The table below lists the mean nearest-neighbour distance and effective hole mass of 14 single layers, all calculated with LAK in VASP.

```
crystal    mean nearest-neighbour distance (Å)  hole mass (mₑ)
AlInO3                                  1.9793             4.9
SrBiS2F                                 2.5760             0.1
W3MoS8                                  2.4168             2.3
W3MoSe8                                 2.5458             0.5
ScGe2SbS5                               2.6767             0.5
W3MoTe8                                 2.7458             0.4
GeS2                                    2.2470             0.8
SrBiO2F                                 2.2791             0.5
HfO2                                    2.0997             1.6
GeSe                                    2.5660             1.7
Sc2TeSeS                                2.6808             0.2
Bi2TeSeS                                2.9437             0.3
SrBiSe2F                                2.6690             0.1
ScSbSe3                                 2.7596             0.5
```

The mean nearest-neighbour distance runs from 1.9793 Å for AlInO3 up to 2.9437 Å for Bi2TeSeS. There is a rough inverse trend. A larger effective hole mass usually comes with a smaller mean nearest-neighbour distance. This does not hold for ScSbSe3 and SrBiS2F, though: the effective hole mass of ScSbSe3 is larger (0.5 mₑ compared with 0.1 mₑ), yet its mean nearest-neighbour distance is larger than that of SrBiS2F (2.7596 Å compared with 2.5760 Å).